I ran SevenNet-l3i5 calculations in SevenNet 0.13.0 for 14 crystals of space group Immm, and the table gives the resulting density and Young's modulus.

```
crystal       density (g/cm³)  Young's modulus (GPa)
Ta2CrN3                12.335                  171.4
ZrHf3N2                11.499                  155.8
CoPt2Si6                7.684                   70.2
Nb2CrCN2                7.400                  223.5
SiGeSn2O8               6.057                  281.8
Sn3PbSeS3               5.868                   59.3
HfV3O8                  5.809                  230.5
SiGe2SnO8               5.809                  281.0
Al2GaInTe3Se            5.656                   63.4
YCr2B6                  5.168                  322.9
Sc4InN5                 5.118                  289.5
RuSi3O8                 4.899                  372.9
Si3GeO8                 4.694                  409.8
Sc6GaN7                 4.583                  306.6
```

The highest Young's modulus in the table belongs to Si3GeO8 (409.8 GPa), and the lowest to Sn3PbSeS3 (59.3 GPa). There is a general tendency for the Young's modulus to be lower in crystals whose density is higher, with some departures. One departure from the trend: Ta2CrN3 has a higher density than Sn3PbSeS3 (12.335 g/cm³ versus 5.868 g/cm³), while its Young's modulus is higher (171.4 GPa versus 59.3 GPa). Although the density is almost identical for Sn3PbSeS3 (5.868 g/cm³) and SiGe2SnO8 (5.809 g/cm³), the Young's modulus differs markedly: 59.3 GPa against 281.0 GPa. Averaged over the 5 crystals that contain oxygen, the Young's modulus is 315.2 GPa. For the rest of the table the mean is 184.7 GPa. As a caveat, the calculations do not demonstrate that all of these crystals can be produced. Some of them have so far been described only on paper.